### Point defects in crystals that contain nitrogen: gap between filled and empty levels and maximum atomic spin moment

The gap between filled and empty levels and maximum atomic spin moment of 19 point defects in crystals that contain nitrogen were calculated with PBE0 in VASP 6.6.1 and are tabulated below. Before these calculations, the structures were relaxed with PBEsol.

```
crystal    crystal structure                                                                                defect  gap between filled and empty levels (eV)  max. spin moment of an atom (μB)
ZnSiN2                   R3m                                                          Zn vacancy, cell of 27 atoms                                      1.86                              0.40
MgSiN2                 I-42d                                                          Mg vacancy, cell of 31 atoms                                      1.86                              0.34
Y3Al2InN6               P31m                                                                               16.7% O                                      0.00                              0.17
ScAl7N8                   Cm                                                                              7.14% Hg                                      1.07                              0.24
Al3InN4                   Cm                                            Al vacancy (site 2 of 3), cell of 31 atoms                                      1.51                              0.54
Ga3InN4                 P3m1                                                                              8.33% Mn                                      0.00                              3.90
ZnH4SeN2                P2_1                                                    N-on-Se antisite, cell of 32 atoms                                      2.40                              0.59
TiSi5N8                   Pm                                                             S-doped, cell of 28 atoms                                      0.00                              0.63
AlIn2N3               Cmc2_1                                            In vacancy (site 2 of 2), cell of 23 atoms                                      0.70                              0.56
ZnGeN2                   R3m                Zn vacancy, −0.8% biaxial strain in the (0001) plane, cell of 27 atoms                                      1.75                              0.40
Ge3N4                  I-43d                                                      N interstitial, cell of 29 atoms                                      2.41                              0.35
Si3N4                  I-43d                                                           N vacancy, cell of 27 atoms                                      0.00                              0.10
ScGaIn2N4               P3m1                                            In vacancy (site 1 of 2), cell of 31 atoms                                      0.98                              0.58
AlN                rock salt                                                             C-doped, cell of 32 atoms                                      0.00                              0.20
ScAlGa2N4              P-42m                                                                                 25% C                                      2.38                              0.38
Al5GaN6                 P31m                                                                               16.7% C                                      0.00                              0.32
GaInN2                  P3m1  In vacancy (site 1 of 2), +2.4% biaxial strain in the (0001) plane, cell of 31 atoms                                      1.83                              0.58
Mg2SiSnN4                I-4                                            Mg vacancy (site 1 of 2), cell of 31 atoms                                      1.17                              0.35
Li3BN2              I4_1/amd                                                           B vacancy, cell of 23 atoms                                      2.52                              0.34
```

The table shows no clear relation between gap between filled and empty levels and maximum atomic spin moment.